Calculations with PBE in CP2K 2026.2 give the minimum direct gap and ionisation energy for each of the 13 films that contain cadmium in the table. The crystal structures were relaxed beforehand with PBEsol.

| crystal | crystal structure | film | minimum direct gap (eV) | ionisation energy (eV) |
|---|---|---|---|---|
| HfCdAs2O8(100) | I-4m2 | 3.4 Å | 2.05 | 6.90 |
| Cd2Hg3Te3Se2(100) | Imm2 | 9.0 Å | 0.93 | 5.02 |
| Cd5HgTe3Se3(010) | Cm | 20.0 Å | 0.62 | 5.21 |
| HfCdO3(11-20) | R3c | 5.5 Å | 2.13 | 5.94 |
| Cd2AsBr(11-20) | P3m1 | 6.2 Å | 0.45 | 5.06 |
| CdS(10-10) | wurtzite | 3.6 Å | 2.07 | 5.69 |
| Mg3Cd2O5(010) | Immm | 8.9 Å | 1.72 | 5.04 |
| Cd5Te2SeS2(11-20) | R3m | 6.5 Å | 1.59 | 5.32 |
| CdSnSb2(11-20) | R3m | 4.6 Å | 0.83 | 4.91 |
| MgZnCdO3(010) | Cm | 6.6 Å | 1.53 | 5.65 |
| V2CdO6(010) | C2/m | 5.3 Å | 2.15 | 7.01 |
| RbYCdAs2(010) | Cmc2_1 | 7.5 Å | 0.46 | 3.37 |
| ZnCdAsI(11-20) | R3m | 6.6 Å | 1.68 | 5.31 |

The highest ionisation energy belongs to V2CdO6(010), at 7.01 eV. The lowest ionisation energy belongs to RbYCdAs2(010), at 3.37 eV. Crystals with a higher ionisation energy tend to have a larger minimum direct gap as well, though not without exception. Not every pair follows the tendency. Cd2AsBr(11-20) has the higher ionisation energy (5.06 eV, compared with 4.91 eV for CdSnSb2(11-20)), yet its minimum direct gap is smaller (0.45 eV, compared with 0.83 eV). Cd2Hg3Te3Se2(100) and Mg3Cd2O5(010) have nearly the same ionisation energy (5.02 eV and 5.04 eV), but clearly different values of minimum direct gap: 0.93 eV and 1.72 eV.